## Calculated density and mean nearest-neighbour distance for crystals that contain boron

What follows are calculated density and mean nearest-neighbour distance for 17 crystals that contain boron. I did the calculations in UPET at the PET-MAD-S 1.6+D3(BJ) level. I added the mean atomic mass for comparison, but it comes straight from the formula rather than from the calculations.

| crystal | structure | density (g/cm³) | mean atomic mass (u) | mean nearest-neighbour distance (Å) |
|---|---|---|---|---|
| AlB6N7 | Fmm2 | 2.387 | 14 | 1.461 |
| AlBN2 | Cm | 3.403 | 16 | 1.657 |
| AlBN2 | P-6m2 | 2.139 | 16 | 1.652 |
| Al3GaB2N6 | P1 | 4.064 | 21 | 1.690 |
| B3AsN2 | I-4m2 | 4.708 | 23 | 1.680 |
| AlInB6P4N4 | Pm | 3.025 | 24 | 1.707 |
| Al2BAsN4 | Cm | 4.341 | 24 | 1.757 |
| Al2BP3 | P3m1 | 2.513 | 26 | 2.164 |
| B6Sb | R-3m | 4.365 | 27 | 1.802 |
| RbAgB2F8 | Amm2 | 3.327 | 31 | 1.606 |
| AlGa2BP4 | Cm | 3.533 | 38 | 2.163 |
| AlBAs2 | R3m | 4.324 | 47 | 2.177 |
| AlIn2BP4 | Cm | 4.006 | 49 | 2.217 |
| B4Sb3P | P-43m | 5.703 | 55 | 2.105 |
| CuBSe2 | I-42d | 5.798 | 58 | 2.152 |
| AlB2Sb3 | I-4m2 | 5.396 | 69 | 2.358 |
| BTe | R-3m | 5.692 | 69 | 1.988 |

As far as I can see, density and mean atomic mass tend to rise together here. I'd point out B3AsN2 and AlGa2BP4 as a counterexample. B3AsN2 has a density of 4.708 g/cm³ and AlGa2BP4 one of 3.533 g/cm³, while their mean atomic masses are 23 u and 38 u, so the mean atomic mass of B3AsN2 is lower. The reason AlGa2BP4 comes out less dense than B3AsN2, despite its heavier atoms, is the volume per atom. It is 17.69 Å³ for AlGa2BP4 and 7.96 Å³ for B3AsN2. I averaged the density separately: 3.557 g/cm³ for the 11 crystals that contain aluminium, and 4.932 g/cm³ for the rest.